## Survey of mean nearest-neighbour distance, lattice parameter b and density across crystals of space group R3m

Listed below are the mean nearest-neighbour distance, lattice parameter b and density of 10 crystals of space group R3m, as obtained from calculations at the r2SCAN level with VASP. Calculations of this type leave open whether all of these crystals can be made. Several of them exist only on paper.

| crystal | mean nearest-neighbour distance (Å) | b (Å) | density (g/cm³) |
|---|---|---|---|
| TiVCN | 2.09 | 2.968 | 5.6 |
| Si4C | 2.09 | 3.528 | 2.6 |
| TiNbCN | 2.16 | 3.085 | 6.6 |
| In5P3N2 | 2.33 | 3.914 | 5.4 |
| Ga5SbAsP3 | 2.40 | 3.981 | 4.7 |
| Ga2In3As5 | 2.53 | 4.197 | 5.4 |
| AlGa4Sb5 | 2.66 | 4.348 | 5.2 |
| Al3Ga2Sb5 | 2.67 | 4.360 | 4.7 |
| AlGa3InSb5 | 2.67 | 4.405 | 5.3 |
| Sn2Pb3Te4Se | 3.17 | 4.523 | 7.3 |

In the majority of cases, the crystals of larger lattice parameter b are also those of larger mean nearest-neighbour distance. Si4C and TiNbCN go against this tendency. Si4C has the larger lattice parameter b of the two (3.528 Å against 3.085 Å). Yet its mean nearest-neighbour distance is smaller: 2.09 Å against 2.16 Å. The 3 crystals that contain carbon have a mean lattice parameter b of 3.194 Å, compared with 4.247 Å for the remaining ones.